# Calculated formation energy, minimum direct gap and volume per atom of crystals that contain gold

This table holds calculated formation energy, minimum direct gap and volume per atom for 7 crystals that contain gold. The calculations used LAK as implemented in VASP.

```
crystal                formation energy (eV/atom)  minimum direct gap (eV)  volume per atom (Å³)
ZrAlAu (half-Heusler)                      -0.575                    0.896                21.317
AlAuS2 (P-3m1)                             -0.520                    1.535                18.509
HfAlAu (half-Heusler)                      -0.512                    1.195                20.727
TiAlAu (half-Heusler)                      -0.418                    1.143                19.094
AlAuTe2 (I-42d)                            -0.360                    0.630                31.462
Ca2AuN (Heusler)                           -0.325                    0.789                19.499
AlAuSe2 (P-3m1)                            -0.284                    0.928                21.338
```

- AlAuTe2 has the largest volume per atom in the table (31.462 Å³), and AlAuS2 has the smallest volume per atom (18.509 Å³).
- Where the volume per atom is larger, the minimum direct gap is usually smaller.
- AlAuSe2 has a larger volume per atom than Ca2AuN (21.338 Å³ against 19.499 Å³). Its minimum direct gap is nevertheless larger: 0.928 eV against 0.789 eV.
- TiAlAu 19.094 Å³, ZrAlAu 21.317 Å³, HfAlAu 20.727 Å³: one element replaced down the group, the volume per atom not monotonic.